The transverse speed of sound, shear modulus and formation energy below are computed values. We got them with PET-MAD-S 1.6 in UPET 0.3.1, for 9 crystals that contain nitrogen. Everything is calculated except the mean atomic mass. That one you read off the formula.

| crystal | mean atomic mass (u) | transverse speed of sound (km/s) | shear modulus (GPa) | formation energy (eV/atom) |
|---|---|---|---|---|
| ZrWN (P4/nmm) | 96.4 | 2.5 | 70.98 | −0.2743 |
| Y3ScIn4B4N12 (P3m1) | 40.9 | 3.0 | 50.32 | −0.5643 |
| Li2AlCuN2 (Pmn2_1) | 22.1 | 4.4 | 76.22 | −0.5822 |
| Zr2Nb3C2N3 (I4mm) | 52.7 | 4.2 | 133.24 | −1.2203 |
| In2BAsN2 (Imm2) | 57.2 | 2.7 | 45.89 | −0.1703 |
| ZrHfTi2N4 (I-4m2) | 52.7 | 4.2 | 140.76 | −1.9324 |
| AlN (NiAs type) | 20.5 | 6.8 | 189.37 | −1.3389 |
| ScAlIn2N4 (I-42m) | 44.7 | 3.5 | 66.76 | −0.8899 |
| ZnSiN2 (P3m1) | 30.4 | 4.6 | 104.55 | −0.6808 |

Put the formation energy next to the shear modulus. Mostly, when one goes up, the other goes down. The trend isn't perfect. Compare Li2AlCuN2 with ScAlIn2N4. Formation energy: −0.5822 eV/atom and −0.8899 eV/atom. Shear modulus: 76.22 GPa and 66.76 GPa. So Li2AlCuN2 has the higher formation energy, but its shear modulus is higher.